# Calculated band gap, density and effective electron mass for crystals that contain germanium

For 11 crystals that contain germanium we calculated the band gap, density and effective electron mass with PBE, using VASP, and the results are collected in the following table.

<table>
<tr><th>crystal</th><th>band gap (eV)</th><th>density (g/cm³)</th><th>electron mass (mₑ)</th></tr>
<tr><td>LuNbSiGeO8 (I-4m2)</td><td>2.855</td><td>5.926</td><td>2.52</td></tr>
<tr><td>TiGe3O8 (C2/m)</td><td>1.633</td><td>5.447</td><td>1.17</td></tr>
<tr><td>SiGeO4 (Imm2)</td><td>3.941</td><td>2.371</td><td>0.59</td></tr>
<tr><td>HfGeO4 (Pnc2)</td><td>3.035</td><td>8.013</td><td>0.50</td></tr>
<tr><td>Si5GeSnC5 (R3)</td><td>1.603</td><td>4.210</td><td>0.36</td></tr>
<tr><td>ZrHfGe2O8 (C2/m)</td><td>1.399</td><td>6.611</td><td>0.34</td></tr>
<tr><td>Zn4SiGeO8 (I-4)</td><td>2.223</td><td>4.760</td><td>0.29</td></tr>
<tr><td>In2SiGeO7 (Pm)</td><td>1.644</td><td>5.210</td><td>0.27</td></tr>
<tr><td>HfGeSn2O8 (P2/m)</td><td>1.238</td><td>7.164</td><td>0.24</td></tr>
<tr><td>SiGeSn2O8 (Imm2)</td><td>1.380</td><td>5.987</td><td>0.22</td></tr>
<tr><td>GeSnC2 (P6_3mc)</td><td>1.206</td><td>6.242</td><td>0.15</td></tr>
</table>

The largest effective electron mass belongs to LuNbSiGeO8 (2.52 mₑ). The smallest effective electron mass belongs to GeSnC2 (0.15 mₑ). Crystals with a larger effective electron mass mostly have a larger band gap as well. LuNbSiGeO8 and SiGeO4 go against this. Although LuNbSiGeO8 has the larger effective electron mass of the two, 2.52 mₑ against 0.59 mₑ, its band gap is smaller, 2.855 eV against 3.941 eV.